Listed below are 16 crystals that contain oxygen with their volume per atom, formation energy and band gap, all calculated in SIESTA with vdW-DF2.

```
crystal     structure  volume per atom (Å³)  formation energy (eV/atom)  band gap (eV)
Sr2ZrHfO6        Pmna                 14.74                      -3.784            3.5
Ta2O5            Pbam                 17.36                      -3.138            2.9
ZrTiPb2O6          Cm                 15.00                      -2.747            2.8
ZrHfPb2O6          Cm                 15.58                      -2.870            2.7
Ca3ZnO4         P-43m                 17.17                      -2.879            2.4
SnSiO4         C222_1                 16.02                      -1.991            2.2
ScGaO3       P6_3/mmc                 11.99                      -2.887            2.2
Hf2In2O7         C2/m                 16.40                      -2.733            2.1
Ba3Ti2SnO9       Pmm2                 14.72                      -3.226            1.1
NiO2            P-3m1                 10.63                      -0.924            0.7
Hf8O13            R-3                 14.95                      -3.437            0.6
TiIrRu2O8        P2/m                 11.43                      -1.874            0.0
Ta3RhO8          P2/m                 12.71                      -2.680            0.0
FeO2            Fd-3m                 11.15                      -1.391            0.0
Ti8O13            R-3                 12.29                      -3.334            0.0
Sr2ZrRuO6        Pmna                 14.16                      -2.981            0.0
```

The largest volume per atom is found for Ta2O5 and the smallest for NiO2, with 17.36 Å³ and 10.63 Å³. Where the band gap is larger, the volume per atom is usually larger as well. Compared with Hf2In2O7, Sr2ZrHfO6 has the larger band gap (3.5 eV against 2.1 eV) and still the smaller volume per atom (14.74 Å³ against 16.40 Å³).